The table below collects the calculated band gaps of 7 crystals that contain gallium, obtained with WC in Quantum ESPRESSO 7.5. The crystal structures had been relaxed with PBEsol before these calculations. As for the mean atomic mass, it follows from the formula and involves no calculation.

```
crystal             mean atomic mass (u)  band gap (eV)
La2TiGaO6 (P4/mmm)                    49            0.0
Ga3As2P (P3m1)                        65            0.7
Ga2CdGeN4 (I-4)                       48            0.8
GaCuO2 (R-3m)                         41            0.9
Al2GaIn3N6 (Cm)                       46            1.0
ScGaO3 (R3m)                          33            2.1
KGaSnO4 (P6_3)                        42            2.3
```

At the top of the range in band gap stands KGaSnO4 with 2.3 eV, while La2TiGaO6, with 0.0 eV, sits at the bottom. Crystals with a larger band gap mostly have a lower mean atomic mass. For Ga3As2P, the band gap of 0.7 eV exceeds the 0.0 eV of La2TiGaO6, yet its mean atomic mass is higher, 65 u against 49 u, contrary to the trend.